Point defects in crystals that contain nitrogen: change in volume per atom and distance to the site's neighbours

The table below lists the change in volume per atom and distance to the site's neighbours of 6 point defects in crystals that contain nitrogen. All values were calculated with optB88-vdW in SIESTA.

```
crystal     crystal structure                                           defect  change in volume (%)  mean distance to neighbours (Å)
TaNb2CN2                 Imm2  25% Hf, +1.5% biaxial strain in the (001) plane                 -0.15                           2.2520
HgCN2                  P2_1/c                                           25% Zn                 -7.60                           2.1002
LiH2N                     I-4                       Zn-doped, cell of 32 atoms                  9.31                           2.0717
Zr2HfTi2N5             I4/mmm                                           10% Cl                 17.26                           3.0059
AlGa3P2N2                P3m1                                            25% S                  9.11                           2.4414
Zr4HfTiN6                  Cm                                         16.7% Se                 12.26                           2.5875
```

The largest change in volume per atom in the table is found for Zr2HfTi2N5 with 10% Cl (17.26 %), and the smallest change in volume per atom for HgCN2 with 25% Zn (-7.60 %). In general, the change in volume per atom tends to be larger where the distance to the site's neighbours is larger. This is a tendency, not a strict rule. An exception to this tendency is formed by TaNb2CN2 with 25% Hf and Zn-doped LiH2N. The distance to the site's neighbours of TaNb2CN2 with 25% Hf is larger (2.2520 Å against 2.0717 Å), yet its change in volume per atom (-0.15 %) is smaller than that of Zn-doped LiH2N (9.31 %). The distance to the site's neighbours of HgCN2 with 25% Zn (2.1002 Å) is close to that of Zn-doped LiH2N (2.0717 Å). Their change in volume per atom, however, differs clearly, with -7.60 % for HgCN2 with 25% Zn against 9.31 % for Zn-doped LiH2N.